What this table holds is the defect formation energy and outward shift of the neighbours of 18 point defects in crystals that contain arsenic. None of it is measured: every value comes from MACE-MPA-0 calculations run in MACE.

| crystal | crystal structure | defect | defect formation energy (eV) | mean outward shift of neighbours (Å) |
|---|---|---|---|---|
| BaNiRuAs2 | I-4m2 | Ru vacancy, cell of 24 atoms | 0.77 | −0.189 |
| Sr2Au2AsP | P-6m2 | Au vacancy (next to 3 As), cell of 23 atoms | 0.61 | −0.125 |
| GaB5As6 | Cm | As vacancy (site 4 of 6), cell of 35 atoms | 3.04 | 0.461 |
| Cu3AsS4 | P-43m | S vacancy, cell of 31 atoms | 0.71 | 0.415 |
| Ge3As4 | P31c | As-on-Ge antisite (site 2 of 2), cell of 28 atoms | 0.14 | 0.048 |
| MoAsP | Cm | Mo-on-As antisite (6-fold site), cell of 36 atoms | 1.71 | −0.007 |
| AlGa4As5 | Cm | As vacancy (site 2 of 5), cell of 29 atoms | 2.81 | −0.439 |
| AlGaIn2SbAs3 | Pm | As-on-In antisite (next to 2 As and 2 Sb), cell of 32 atoms | 0.98 | −0.066 |
| BaPd2As2 | I4/mmm | As vacancy, cell of 24 atoms | 1.12 | 0.444 |
| RuAs2 | Pnnm | As-on-Ru antisite, cell of 24 atoms | 3.16 | 0.136 |
| Li2BiAsO6 | R3 | Li-on-As antisite, cell of 40 atoms | 5.45 | 0.196 |
| Ga6Sb2AsP3 | C2 | As-on-Sb antisite, cell of 48 atoms | −0.52 | −0.127 |
| AlAs | zinc blende | Al-on-As antisite, cell of 54 atoms | 3.50 | 0.096 |
| CaSbAsO6 | P312 | O vacancy, cell of 26 atoms | 3.67 | 0.003 |
| In7Sb2As5 | Immm | As vacancy (site 1 of 3), cell of 27 atoms | 0.06 | 0.235 |
| RbMg2AsSe | I-4m2 | As vacancy, −1% biaxial strain in the (001) plane, cell of 24 atoms | 2.77 | 0.150 |
| AlIn2SbAs2 | I-4m2 | Al vacancy, −3% biaxial strain in the (001) plane, cell of 29 atoms | 2.24 | −0.164 |
| AlGa3In2As6 | Cm | Ga-on-In antisite (site 1 of 2), cell of 36 atoms | −0.29 | −0.132 |

If you run down the column, the As vacancy in GaB5As6 has the largest outward shift of the neighbours at 0.461 Å, and the As vacancy in AlGa4As5 has the smallest at −0.439 Å. If you try to line up the defect formation energies against the outward shifts of the neighbours, no clear pattern comes out for these crystals. With defect formation energies of 2.81 eV and 2.77 eV, the As vacancy in AlGa4As5 and the As vacancy in RbMg2AsSe are practically level, while their outward shifts of the neighbours, −0.439 Å and 0.150 Å, differ clearly.

Here the defects carry no charge, and their energies assume atoms are exchanged with the pure elements.